This table gives volume per atom, density and Poisson's ratio for 8 crystals that contain nitrogen. Calculations done in MACE at the MACE-MPA-0+D3(BJ) level.

\begin{tabular}{lrrrr}
\hline
crystal & structure & volume per atom (Å³) & density (g/cm³) & Poisson's ratio \\
\hline
ScAlInN3 & P2\_1/m & 10.7 & 5.903 & 0.26 \\
NbN & I4\_1md & 10.8 & 8.229 & 0.30 \\
NaLiN2O6 & R-3 & 11.2 & 2.282 & 0.28 \\
YAlGa2N4 & Cmm2 & 12.5 & 5.153 & 0.34 \\
SiGeSnN4 & P2\_1/m & 13.1 & 4.988 & 0.35 \\
ZrHfSN2 & Cm & 13.9 & 7.895 & 0.34 \\
GaInAsN & Cm & 20.0 & 5.683 & 0.36 \\
In4As2PN & I-4 & 23.8 & 5.716 & 0.34 \\
\hline
\end{tabular}

For Poisson's ratio, GaInAsN is at the top with 0.36 and ScAlInN3 at the bottom with 0.26. Most crystals here follow one pattern. The larger the volume per atom, the higher the Poisson's ratio. A few break it. Not all pairs follow. For In4As2PN, volume per atom is 23.8 Å³ and Poisson's ratio is 0.34. For SiGeSnN4, volume per atom is 13.1 Å³ and Poisson's ratio is 0.35. So the larger volume per atom comes with the lower Poisson's ratio here.